Crystals of space group R-3m that contain sulfur compared by band gaps

I ran LDA calculations in GPAW 26.7.0 for 14 crystals of space group R-3m that contain sulfur, and the table collects the resulting band gaps. The atomic positions and cells had been relaxed with r2SCAN before I ran these calculations. Unlike the other values, the mean atomic mass comes straight from the chemical formula.

<table>
<tr><th>crystal</th><th>mean atomic mass (u)</th><th>band gap (eV)</th></tr>
<tr><td>CsLaS2</td><td>84.0</td><td>2.298</td></tr>
<tr><td>KYS2</td><td>48.0</td><td>2.151</td></tr>
<tr><td>LaCuS2</td><td>66.6</td><td>2.077</td></tr>
<tr><td>Ca2SeS</td><td>47.8</td><td>2.004</td></tr>
<tr><td>Ba2SeS</td><td>96.4</td><td>1.819</td></tr>
<tr><td>Cs4TeS</td><td>115.2</td><td>1.540</td></tr>
<tr><td>YTlS2</td><td>89.4</td><td>1.331</td></tr>
<tr><td>Ca2TeS</td><td>60.0</td><td>1.273</td></tr>
<tr><td>Mg2TeS</td><td>52.1</td><td>0.267</td></tr>
<tr><td>CuBiS2</td><td>84.2</td><td>0.148</td></tr>
<tr><td>CsIrS2</td><td>97.3</td><td>0.000</td></tr>
<tr><td>In2TeS</td><td>97.3</td><td>0.000</td></tr>
<tr><td>Ga2TeS</td><td>74.8</td><td>0.000</td></tr>
<tr><td>CoCu5S8</td><td>45.2</td><td>0.000</td></tr>
</table>

In this table I find no clear connection between the mean atomic mass and the band gap. I find CsLaS2 and CuBiS2 close in mean atomic mass (84.0 u and 84.2 u) but well apart in band gap (2.298 eV and 0.148 eV).